The table below lists 7 crystals that contain caesium together with their elastic constant C44, static permittivity and Poisson's ratio, all of which were calculated with PBEsol in VASP 6.6.1.

```
crystal,C44 (GPa),static relative permittivity,Poisson's ratio
CsF (CsCl type),3.27,19.1,0.343
Cs2NiF6 (Fm-3m),7.61,5.2,0.328
CsGaF4 (I-4m2),9.15,6.1,0.310
Cs3AgO (P6_3/mmc),1.65,11.5,0.285
CsYTe2 (R-3m),20.64,13.3,0.257
CsTiTlH6 (P3m1),11.60,24.5,0.243
CsLiS (P4/nmm),14.82,9.3,0.225
```

Crystals with a higher elastic constant C44 tend to have a lower Poisson's ratio, although this is a tendency rather than a strict rule. A counterexample is provided by Cs2NiF6, whose elastic constant C44 of 7.61 GPa is higher than the 1.65 GPa of Cs3AgO, while its Poisson's ratio (0.328) is nevertheless higher than the 0.285 of Cs3AgO. The two ends of the table in Poisson's ratio are CsF, with 0.343, and CsLiS, with 0.225, the former having the highest Poisson's ratio and the latter the lowest Poisson's ratio. If we separate out the 3 crystals that contain fluorine, their mean Poisson's ratio is 0.327, while the others average 0.253.